Results for the surface energy and band gap of films that contain silver

We calculated the surface energy and band gap of 17 films that contain silver with r2SCAN, using the unnamed plane-wave code, and collected the results in the table below.

| crystal | crystal structure | film | surface energy (J/m²) | band gap (eV) |
|---|---|---|---|---|
| NiCuAgSn(110) | F-43m | 6.7 Å | 1.0 | 0.000 |
| BaMgAgGe2(100) | I-4m2 | 9.0 Å | 0.9 | 0.000 |
| Al3Ag(010) | P2/c | 11.5 Å | 0.9 | 0.000 |
| Mg2ZnAg(110) | Heusler | 11.7 Å | 0.8 | 0.000 |
| Ti3Ag(111) | Cu3Au type | 11.7 Å | 1.8 | 0.000 |
| Ag2HgGeSe4(100) | I-42m | 8.8 Å | 0.4 | 0.661 |
| Ag3AsS4(100) | Pmn2_1 | 15.5 Å | 0.3 | 1.326 |
| Ag2S3(100) | Fdd2 | 9.0 Å | 0.4 | 1.060 |
| In2Ag(100) | I4/mcm | 6.8 Å | 0.6 | 0.000 |
| TlAgSe(010) | Pnma | 11.5 Å | 0.3 | 1.369 |
| AlCuAg(100) | I4mm | 4.7 Å | 1.4 | 0.000 |
| Ag3Pd(100) | I4/mmm | 10.3 Å | 1.2 | 0.000 |
| AgCl(110) | rock salt | 3.9 Å | 0.3 | 2.301 |
| NiAg2Sn(100) | Pmn2_1 | 4.6 Å | 0.8 | 0.000 |
| AlCoAg(110) | I4mm | 10.2 Å | 1.7 | 0.000 |
| CdAg2SiS4(100) | I-42m | 11.0 Å | 0.7 | 1.411 |
| MgTiTlAg(110) | F-43m | 9.6 Å | 0.9 | 0.000 |

Grouping the crystals showed a mean surface energy of 1.3 J/m² for the 3 that contain aluminium, against 0.7 J/m² for all others. Across the table, the band gap mostly decreased where the surface energy increased. The comparison of CdAg2SiS4(100) with Ag2HgGeSe4(100) ran counter to this: a surface energy of 0.7 J/m² against 0.4 J/m² came with a band gap of 1.411 eV against 0.661 eV, so the band gap of CdAg2SiS4(100) was larger.